# Crystals that contain lead: net spin moment per atom and degree of spin polarisation near the Fermi level

The net spin moment per atom and degree of spin polarisation near the Fermi level given here for 6 crystals that contain lead were obtained by calculation, using revPBE as implemented in GPAW. The calculations use structures that had first been relaxed with PBE. The mean atomic mass depends only on the formula and is listed for reference, not as a calculated result.

| crystal | structure | net moment per atom (μB) | mean atomic mass (u) | degree of spin polarisation (%) |
|---|---|---|---|---|
| ZrFePb2O6 | Fm-3m | 0.200 | 66 | 99.99 |
| TiMnPb2O6 | P4/mmm | 0.301 | 61 | 93.17 |
| Mn6GaPbC2 | P4/mmm | 0.906 | 63 | 39.44 |
| MnCo2RuPb2 | P-3m1 | 0.938 | 115 | 17.41 |
| Mn2NiAuPb2 | R3m | 1.329 | 130 | 3.92 |
| Mn6GePb | P4/mmm | 1.757 | 76 | 29.31 |

As a general tendency, the degree of spin polarisation near the Fermi level is lower where the net spin moment per atom is larger. Compare Mn6GePb with MnCo2RuPb2. Although Mn6GePb has the larger net spin moment per atom (1.757 μB, against 0.938 μB for MnCo2RuPb2), its degree of spin polarisation near the Fermi level of 29.31 % is higher than the 17.41 % of MnCo2RuPb2. The highest degree of spin polarisation near the Fermi level in the table belongs to ZrFePb2O6, at 99.99 %. The lowest belongs to Mn2NiAuPb2, at 3.92 %.